# Table of maximum atomic spin moment and gap between filled and empty levels: point defects in crystals that contain sulfur

For 8 point defects in crystals that contain sulfur, maximum atomic spin moment and gap between filled and empty levels were calculated with r2SCAN, using the unnamed plane-wave code. The table gives the results. Geometries were taken from r2SCAN+rVV10 relaxations done before these calculations.

| crystal | crystal structure | defect | max. spin moment of an atom (μB) | gap between filled and empty levels (eV) |
|---|---|---|---|---|
| SiS2 | Ibam | Fe-doped, cell of 48 atoms | 3.164 | 0.51 |
| Sb2S3 | Pnma | V-doped, cell of 40 atoms | 1.865 | 0.56 |
| Mo4Te4Se3S | P3m1 | Mo-on-Se antisite (site 3 of 3), cell of 48 atoms | 1.437 | 0.00 |
| Ge3SnSe3S | Pm | Ga-doped, cell of 32 atoms | 0.187 | 0.38 |
| HfS2 | CdI2 type | Mn-doped, cell of 27 atoms | 3.173 | 0.74 |
| SnS2 | CdI2 type | Mn-doped, cell of 27 atoms | 3.213 | 1.16 |
| CrSBr | Pmmn | S vacancy, cell of 35 atoms | 3.099 | 0.03 |
| PdSeS | P2_1/c | N-doped, cell of 24 atoms | 0.344 | 0.03 |

Crystals with a larger gap between filled and empty levels mostly have a larger maximum atomic spin moment as well. Against the trend, Ga-doped Ge3SnSe3S has a larger gap between filled and empty levels than the Mo-on-Se antisite in Mo4Te4Se3S, 0.38 eV against 0.00 eV, and a maximum atomic spin moment that is smaller, 0.187 μB against 1.437 μB. The gap between filled and empty levels ranges from 0.00 eV for the Mo-on-Se antisite in Mo4Te4Se3S to 1.16 eV for Mn-doped SnS2.